For 20 films with (100) faces, CP2K calculations at the LDA level give the electron affinity, minimum direct gap and ionisation energy shown below. The structures used here were relaxed with PBEsol in advance.

```json
[
  {"crystal": "NaN3(100)", "crystal structure": "C2/m", "film": "11.8 Å", "electron affinity (eV)": 1.8, "minimum direct gap (eV)": 4.12, "ionisation energy (eV)": 5.782},
  {"crystal": "Na3VO4(100)", "crystal structure": "I-42m", "film": "5.0 Å", "electron affinity (eV)": 2.0, "minimum direct gap (eV)": 2.61, "ionisation energy (eV)": 4.649},
  {"crystal": "ScAlO3(100)", "crystal structure": "C2/m", "film": "18.5 Å", "electron affinity (eV)": 2.7, "minimum direct gap (eV)": 4.27, "ionisation energy (eV)": 6.784},
  {"crystal": "Cs2S3(100)", "crystal structure": "Cmc2_1", "film": "11.4 Å", "electron affinity (eV)": 3.0, "minimum direct gap (eV)": 1.30, "ionisation energy (eV)": 4.301},
  {"crystal": "ZrO2(100)", "crystal structure": "P4_2/nmc", "film": "3.6 Å", "electron affinity (eV)": 3.1, "minimum direct gap (eV)": 3.57, "ionisation energy (eV)": 6.574},
  {"crystal": "Si2Ge3Sn(100)", "crystal structure": "I-4m2", "film": "6.1 Å, H-capped", "electron affinity (eV)": 3.3, "minimum direct gap (eV)": 1.09, "ionisation energy (eV)": 4.353},
  {"crystal": "Zn5Se2S3(100)", "crystal structure": "C2", "film": "4.3 Å", "electron affinity (eV)": 4.1, "minimum direct gap (eV)": 2.14, "ionisation energy (eV)": 6.110},
  {"crystal": "Pb5Te2Se3(100)", "crystal structure": "C2/m", "film": "12.7 Å", "electron affinity (eV)": 4.2, "minimum direct gap (eV)": 0.92, "ionisation energy (eV)": 5.040},
  {"crystal": "Al2GaAs3(100)", "crystal structure": "I-4m2", "film": "8.0 Å", "electron affinity (eV)": 4.2, "minimum direct gap (eV)": 1.56, "ionisation energy (eV)": 5.294},
  {"crystal": "Zn3CdHgSe5(100)", "crystal structure": "Imm2", "film": "8.2 Å", "electron affinity (eV)": 4.3, "minimum direct gap (eV)": 1.17, "ionisation energy (eV)": 5.513},
  {"crystal": "Si2GeC(100)", "crystal structure": "Pmn2_1", "film": "8.5 Å", "electron affinity (eV)": 4.5, "minimum direct gap (eV)": 0.74, "ionisation energy (eV)": 4.857},
  {"crystal": "ScInO3(100)", "crystal structure": "C2/m", "film": "5.7 Å", "electron affinity (eV)": 4.6, "minimum direct gap (eV)": 1.93, "ionisation energy (eV)": 6.473},
  {"crystal": "Al5As4P(100)", "crystal structure": "I-4", "film": "4.5 Å", "electron affinity (eV)": 5.0, "minimum direct gap (eV)": 0.70, "ionisation energy (eV)": 5.647},
  {"crystal": "Ga3InO6(100)", "crystal structure": "–", "film": "12 Å, In at the surface", "electron affinity (eV)": 5.1, "minimum direct gap (eV)": 2.04, "ionisation energy (eV)": 7.182},
  {"crystal": "Si3SnCl(100)", "crystal structure": "–", "film": "13 Å, H-capped, Cl at the surface", "electron affinity (eV)": 5.2, "minimum direct gap (eV)": 0.83, "ionisation energy (eV)": 5.982},
  {"crystal": "Ga2O3(100)", "crystal structure": "–", "film": "12 Å, Ga at the surface", "electron affinity (eV)": 5.4, "minimum direct gap (eV)": 2.09, "ionisation energy (eV)": 7.474},
  {"crystal": "GeO2(100)", "crystal structure": "Pbcn", "film": "4.3 Å", "electron affinity (eV)": 6.5, "minimum direct gap (eV)": 1.92, "ionisation energy (eV)": 8.468},
  {"crystal": "AlGaInN3(100)", "crystal structure": "C2/m", "film": "22.5 Å", "electron affinity (eV)": 6.8, "minimum direct gap (eV)": 0.22, "ionisation energy (eV)": 6.910},
  {"crystal": "TiGeO4(100)", "crystal structure": "Cmmm", "film": "9.6 Å", "electron affinity (eV)": 6.9, "minimum direct gap (eV)": 0.93, "ionisation energy (eV)": 7.781},
  {"crystal": "SnO2(100)", "crystal structure": "rutile", "film": "7.2 Å", "electron affinity (eV)": 6.9, "minimum direct gap (eV)": 1.58, "ionisation energy (eV)": 8.366}
]
```

The ionisation energy is mostly higher where the electron affinity is larger. Against this tendency, the electron affinity of Si2GeC(100) exceeds that of ScAlO3(100) (4.5 eV against 2.7 eV), while its ionisation energy is lower: 4.857 eV against 6.784 eV. Si2Ge3Sn(100) and NaN3(100) are another exception. Si2Ge3Sn(100) has the larger electron affinity (3.3 eV against 1.8 eV), yet its ionisation energy is lower than that of NaN3(100) (4.353 eV against 5.782 eV).